# Gap between filled and empty levels and outward shift of the neighbours computed for a set of point defects in crystals that contain beryllium

We calculated gap between filled and empty levels and outward shift of the neighbours for 11 point defects in crystals that contain beryllium. All values come from r2SCAN calculations carried out in the unnamed plane-wave code.

```
crystal      crystal structure                                            defect  gap between filled and empty levels (eV)  mean outward shift of neighbours (Å)
Zn3Be2SeS4                 R3m  Se-on-S antisite (site 2 of 4), cell of 40 atoms                                     2.725                                  0.08
Be4Se3S                  P-43m                       S vacancy, cell of 63 atoms                                     2.188                                 -0.08
ZnBe2Cd3Te6                 P1        Te vacancy (site 4 of 6), cell of 35 atoms                                     1.884                                  0.00
BeCd3Se2S2                Cmm2               Cd-on-Be antisite, cell of 32 atoms                                     1.694                                  0.36
BeSnAs2                  I-42d               As-on-Sn antisite, cell of 32 atoms                                     0.000                                 -0.03
Ca2Be4As3P                  Cm                       P vacancy, cell of 49 atoms                                     0.000                                  0.13
BeCdGe2As4                 I-4               As-on-Cd antisite, cell of 32 atoms                                     0.000                                  0.03
Zn5Be2Se3S4                R3m        Zn vacancy (site 4 of 5), cell of 55 atoms                                     0.000                                 -0.14
ZnBe5O6                     Cm        Be vacancy (site 5 of 5), cell of 35 atoms                                     0.000                                  0.25
KBe2BO3F2                  R32                       K vacancy, cell of 35 atoms                                     0.000                                  0.17
BeCdSn2As4               I-42m                      Be vacancy, cell of 31 atoms                                     0.000                                 -0.15
```

The largest outward shift of the neighbours in the table belongs to the Cd-on-Be antisite in BeCd3Se2S2 (0.36 Å), the smallest to the Be vacancy in BeCdSn2As4 (-0.15 Å). No clear connection between gap between filled and empty levels and outward shift of the neighbours can be seen among these crystals.